### Table of minimum direct gaps for crystals of two elements

Minimum direct gaps, calculated with r2SCAN in Quantum ESPRESSO 7.5, for 9 crystals of two elements. Values are below. Note on geometry. Relaxed earlier with PBEsol, a different method. The mean atomic mass column comes from the formula, not from the calculations.

\begin{tabular}{lrrr}
\hline
crystal & structure & mean atomic mass (u) & minimum direct gap (eV) \\
\hline
Sc2O3 & R-3 & 27.58 & 4.811 \\
ZnF2 & rutile & 34.46 & 4.556 \\
CaCl2 & Pnnm & 36.99 & 6.190 \\
LiBr & CsCl type & 43.42 & 4.404 \\
NaBr & CsCl type & 51.45 & 4.402 \\
KBr & CsCl type & 59.50 & 5.044 \\
HfO2 & P2\_1/c & 70.16 & 4.365 \\
AgCl & CsCl type & 71.66 & 2.979 \\
AgCl & zinc blende & 71.66 & 1.529 \\
\hline
\end{tabular}

Largest value of minimum direct gap is for CaCl2 (6.190 eV). Smallest is for AgCl (zinc blende) (1.529 eV). Crystals with a higher mean atomic mass mostly have a smaller minimum direct gap. Not without exceptions. Compare CaCl2 and Sc2O3. CaCl2 has the higher mean atomic mass, 36.99 u against 27.58 u. But its minimum direct gap is larger, 6.190 eV against 4.811 eV. Another exception: KBr against ZnF2. The mean atomic mass of KBr is higher, 59.50 u against 34.46 u. Its minimum direct gap is still larger, 5.044 eV against 4.556 eV. Series with one element swapped down its group: LiBr 4.404 eV, NaBr 4.402 eV, KBr 5.044 eV. Minimum direct gap has no consistent trend.